## The density of states near the Fermi level and work function of films that contain tin

None of the numbers below were measured. The density of states near the Fermi level and work function of these 13 films that contain tin were calculated with PBEsol in VASP 6.6.1.

```
crystal	crystal structure	film	DOS within 0.2 eV of the Fermi level (states/eV per atom)	work function (eV)
ZnSnTe2(001)	–	13 Å, Zn at the surface	0.370	4.910
Al16In3Sn2(100)	–	14 Å, Sn at the surface	0.450	4.091
GeSn(001)	Pmma	18.5 Å, H-capped	0.052	4.435
In6Sn(110)	C2/m	9.7 Å	0.417	3.942
Hf3Be2Sn5(11-20)	–	8 Å, Be at the surface	0.722	4.150
VCo2Sn(110)	Heusler	6.3 Å	1.177	4.547
AlCu2Sn(10-10)	–	7 Å, Al at the surface	0.437	4.262
CdSnSb2(11-20)	R3m	6.9 Å	0.553	4.806
FeCoSnO3(001)	–	13 Å, Sn at the surface	0.464	3.976
SiGe4Sn3(100)	–	11 Å, Si at the surface	0.432	4.250
ZnCo2Sn(110)	P4/mmm	8.6 Å	0.882	4.652
Y2Al3SiSn(010)	Cm	6.2 Å	0.625	3.920
Ag3Sn(100)	Pmmn	9.5 Å	0.271	4.500
```

ZnSnTe2(001) has the largest work function in the table, at 4.910 eV, and Y2Al3SiSn(010) the smallest, at 3.920 eV. Knowing the density of states near the Fermi level of a crystal here tells you little about its work function.